For 8 cadmium-doped crystals, the table gives the distance to the site's neighbours, change in volume per atom, density of states near the Fermi level and substitution energy, as calculated with PBEsol in VASP 6.6.1.

| crystal | crystal structure | defect | mean distance to neighbours (Å) | change in volume (%) | DOS within 0.4 eV of the Fermi level (states/eV per atom) | substitution energy (eV) |
|---|---|---|---|---|---|---|
| LiInO | P4/mmm | Cd-doped, −1.5% biaxial strain in the (001) plane, cell of 24 atoms | 2.3594 | 0.222 | 0.20 | 0.464 |
| InAuTe2 | R3m | Cd-doped, cell of 28 atoms | 2.8236 | 1.495 | 0.24 | -0.188 |
| ZrAg5Sn2 | Pmm2 | Cd-doped, cell of 32 atoms | 2.9477 | -0.530 | 0.43 | 0.265 |
| GaInTe2 | R-3m | Cd-doped, cell of 28 atoms | 3.0022 | -0.653 | 0.40 | -0.027 |
| Mg2TaPt3 | P4/mmm | Cd-doped, cell of 24 atoms | 2.8350 | 0.867 | 0.42 | 0.858 |
| Li3Mg2 | P3m1 | Cd-doped, cell of 40 atoms | 3.0261 | -1.161 | 0.44 | -0.664 |
| Al3Cu2Ir | Cmmm | Cd-doped, cell of 24 atoms | 2.8135 | 1.725 | 0.24 | 0.865 |
| TiAl6Mo | C2/m | Cd-doped, cell of 24 atoms | 2.8224 | 1.377 | 0.32 | 0.892 |

The substitution energy tends to be lower where the distance to the site's neighbours is larger. Counterexample: Cd-doped ZrAg5Sn2 and Cd-doped InAuTe2. Distance to the site's neighbours: 2.9477 Å and 2.8236 Å. Substitution energy: 0.265 eV and -0.188 eV. So Cd-doped ZrAg5Sn2 has the larger distance to the site's neighbours and yet the higher substitution energy. Though Cd-doped GaInTe2 and Cd-doped Li3Mg2 differ little in distance to the site's neighbours (3.0022 Å against 3.0261 Å), their substitution energies differ clearly (-0.027 eV against -0.664 eV).